For 12 films that contain lead, the table gives the band gap, surface energy and mean nearest-neighbour distance that PBEsol calculations in the unnamed code yield.

<table>
<tr><th>crystal</th><th>crystal structure</th><th>film</th><th>band gap (eV)</th><th>surface energy (J/m²)</th><th>mean nearest-neighbour distance (Å)</th></tr>
<tr><td>WPbS4(001)</td><td>I4_1/a</td><td>15.5 Å</td><td>0.78</td><td>0.1</td><td>2.3103</td></tr>
<tr><td>Pb2Bi2Te5(010)</td><td>Cm</td><td>12.7 Å</td><td>0.84</td><td>0.2</td><td>2.9855</td></tr>
<tr><td>PbS(001)</td><td>rock salt</td><td>14.8 Å</td><td>0.66</td><td>0.3</td><td>2.8216</td></tr>
<tr><td>PbSbS2Br(100)</td><td>C2/m</td><td>20.5 Å</td><td>0.72</td><td>0.3</td><td>2.6698</td></tr>
<tr><td>Pb2SeS(110)</td><td>P4mm</td><td>15.3 Å</td><td>0.56</td><td>0.3</td><td>2.8333</td></tr>
<tr><td>PbTe(11-20)</td><td>NiAs type</td><td>11.2 Å</td><td>0.00</td><td>0.4</td><td>3.1367</td></tr>
<tr><td>PbSe(110)</td><td>rock salt</td><td>13.1 Å</td><td>0.74</td><td>0.4</td><td>2.8845</td></tr>
<tr><td>NaAuPb(110)</td><td>Fmmm</td><td>9.8 Å</td><td>0.00</td><td>0.5</td><td>2.8841</td></tr>
<tr><td>Ge3Pb(11-20)</td><td>P3m1</td><td>10.5 Å</td><td>0.00</td><td>0.6</td><td>2.5737</td></tr>
<tr><td>SiGe2Pb(11-20)</td><td>P3m1</td><td>6.3 Å</td><td>0.00</td><td>0.7</td><td>2.4980</td></tr>
<tr><td>PbO2(010)</td><td>Pbcn</td><td>8.9 Å</td><td>0.32</td><td>1.0</td><td>2.1200</td></tr>
<tr><td>ZnPdRuPb(110)</td><td>P4mm</td><td>6.8 Å</td><td>0.00</td><td>1.0</td><td>2.6178</td></tr>
</table>

Crystals that contain sulfur, 4 in this table, reach a mean band gap of 0.68 eV, while the others average 0.24 eV. The band gap and the surface energy tend to move in opposite directions: a larger band gap usually comes with a lower surface energy. The tendency does not hold for PbO2(010) and PbTe(11-20). Although PbO2(010) has a larger band gap (0.32 eV against 0.00 eV), its surface energy is higher than that of PbTe(11-20) (1.0 J/m² against 0.4 J/m²).